The following table summarises the transverse speed of sound, mean nearest-neighbour distance and elastic constant C13 of 10 crystals that contain aluminium, each calculated with PBE as implemented in VASP.

| crystal | structure | transverse speed of sound (km/s) | mean nearest-neighbour distance (Å) | C13 (GPa) |
|---|---|---|---|---|
| AlAgPtIr | P4mm | 2.0 | 2.68 | 145 |
| Al3BiSbP | P3m1 | 2.5 | 2.55 | 27 |
| AlGa2SbAs2 | P3m1 | 2.7 | 2.52 | 26 |
| Al2CoCu | P4/mmm | 3.4 | 2.50 | 125 |
| MgAlGaSe4 | R3m | 1.9 | 2.50 | 15 |
| AlCoCu | P3m1 | 2.9 | 2.50 | 76 |
| Al3GaS6 | R3 | 3.8 | 2.39 | 50 |
| AlGa4P5 | I-4 | 3.7 | 2.38 | 54 |
| Al3AsN2 | P3m1 | 3.6 | 2.00 | 91 |
| Al5GaN6 | R3 | 5.7 | 1.91 | 94 |

Looking down the table, one sees that the mean nearest-neighbour distance mostly runs opposite to the transverse speed of sound: crystals with a higher transverse speed of sound usually have a smaller mean nearest-neighbour distance. The trend does not hold for Al3BiSbP and MgAlGaSe4. Although Al3BiSbP has the higher transverse speed of sound of the two (2.5 km/s against 1.9 km/s), its mean nearest-neighbour distance is larger than that of MgAlGaSe4 (2.55 Å against 2.50 Å).